The following table gives calculated values for the effective electron mass and band gap of 9 crystals of space group P-1. The calculations were carried out in VASP with PBE+D3(BJ).

```
crystal      electron mass (mₑ)  band gap (eV)
Sn3Se2S4                   0.35          0.854
ZnSn3O4                    0.47          0.874
As2S3                      0.62          1.571
ZrPtS4                     0.90          0.927
P2S3                       1.01          1.710
Re3Te2Se2Br                1.05          0.592
AsPF10                     1.54          3.997
LiBH8O7                    2.36          4.029
NaBH8O7                    2.53          3.984
```

Broadly speaking, the band gap increases with the effective electron mass in this set, so that a larger effective electron mass generally means a larger band gap. The trend does not hold for Re3Te2Se2Br and As2S3. Although the effective electron mass of Re3Te2Se2Br is larger (1.05 mₑ compared with 0.62 mₑ), its band gap of 0.592 eV is smaller than the 1.571 eV of As2S3. It is useful to divide the table into two groups. For the 3 crystals that contain oxygen, the mean effective electron mass is 1.79 mₑ. For the other crystals it is 0.91 mₑ. Of the crystals in the table, NaBH8O7 has the largest effective electron mass, 2.53 mₑ, and Sn3Se2S4 has the smallest, 0.35 mₑ.